Crystals of space group P4/nmm with their computed mean nearest-neighbour distance and transverse speed of sound

Listed are 12 crystals of space group P4/nmm together with their mean nearest-neighbour distance and transverse speed of sound. The numbers come from calculations with r2SCAN, run in VASP 6.6.1.

```
crystal  mean nearest-neighbour distance (Å)  transverse speed of sound (km/s)
KCdBi                                  3.246                              1.39
RbMgBi                                 3.258                              1.61
ThBrN                                  2.678                              1.89
ThSbTe                                 3.242                              2.02
ThNCl                                  2.633                              2.37
ZrAg                                   2.908                              2.49
NbSiBi                                 2.744                              3.02
ZrSiSe                                 2.697                              3.18
SrMgSi                                 2.974                              3.39
ZrSeO                                  2.432                              3.42
NbSiAs                                 2.611                              3.78
ZrSiS                                  2.611                              4.39
```

The highest transverse speed of sound in the table belongs to ZrSiS, at 4.39 km/s. At the other end, KCdBi has the lowest transverse speed of sound, at 1.39 km/s. As a rough rule in this set, the higher the transverse speed of sound, the smaller the mean nearest-neighbour distance, with some pairs breaking the pattern.

The trend does not hold for SrMgSi compared with ThBrN. Although SrMgSi has the higher transverse speed of sound, 3.39 km/s against 1.89 km/s, its mean nearest-neighbour distance of 2.974 Å is larger than the 2.678 Å of ThBrN. Averaged over the 5 crystals that contain silicon, the transverse speed of sound is 3.55 km/s, compared with 2.17 km/s for the rest.